## Films with (0001) faces: mean nearest-neighbour distance and surface energy

We run SevenNet-l3i5 calculations in SevenNet on 8 films with (0001) faces and collect their mean nearest-neighbour distance and surface energy in the table below.

| crystal | crystal structure | film | mean nearest-neighbour distance (Å) | surface energy (J/m²) |
|---|---|---|---|---|
| InCu3O2(0001) | R-3m | 9.8 Å | 1.9266 | 0.185 |
| SnO2(0001) | P3_221 | 10.6 Å | 1.9604 | 0.498 |
| Ga2O3(0001) | R-3c | 13.4 Å | 1.9121 | 0.849 |
| Sc2O3(0001) | R-3c | 4.7 Å | 1.9586 | 1.295 |
| Fe4Co(0001) | R-3m | 8.2 Å | 2.2819 | 2.372 |
| TaCo3(0001) | R-3m | 10.3 Å | 2.4942 | 1.990 |
| SiO2(0001) | P3_221 | 10.9 Å | 1.6029 | 2.186 |
| Ti2O3(0001) | R-3c | 4.7 Å | 1.9202 | 1.070 |

Sorting by mean nearest-neighbour distance doesn't sort the crystals by surface energy in any clear way. Fe4Co(0001) has the highest surface energy in the table, 2.372 J/m², and InCu3O2(0001) has the lowest, 0.185 J/m². With 1.9266 Å for InCu3O2(0001) and 1.9586 Å for Sc2O3(0001), the mean nearest-neighbour distance barely differs, yet we get 0.185 J/m² and 1.295 J/m² for the surface energy.